### Properties of films that contain oxygen: electron affinity, surface energy and minimum direct gap

In the following table, 10 films that contain oxygen are compared by their electron affinity, surface energy and minimum direct gap, as calculated with LDA in Quantum ESPRESSO.

```
crystal	crystal structure	film	electron affinity (eV)	surface energy (J/m²)	minimum direct gap (eV)
GeO2(101)	rutile	7.2 Å	6.57	1.95	1.20
TiO2(110)	P4_2/mnm	12.9 Å	5.64	0.76	2.06
Ag2O(111)	Pn-3m	10.7 Å	4.84	0.73	0.44
InHO2(100)	Pmn2_1	4.9 Å	4.78	1.57	1.56
ScInO3(11-20)	R3c	10.7 Å	4.49	1.59	2.36
GaCuO2(10-10)	P6_3/mmc	10.2 Å	4.47	0.97	1.35
TaAlO4(100)	I-4m2	7.6 Å	4.14	1.17	3.34
Bi2SeO2(101)	I4/mmm	7.3 Å	3.26	0.61	1.78
LiNbO3(0001)	R-3	13.9 Å	3.01	0.38	3.98
MgSiO3(10-11)	R-3	7.8 Å	2.47	2.04	3.32
```

The highest surface energy belongs to MgSiO3(10-11) (2.04 J/m²), the lowest to LiNbO3(0001) (0.38 J/m²). The electron affinity and the surface energy of these crystals show no evident connection. The surface energy of Ag2O(111) is 0.73 J/m², that of InHO2(100) is 1.57 J/m², even though their electron affinity is nearly identical (4.84 eV and 4.78 eV).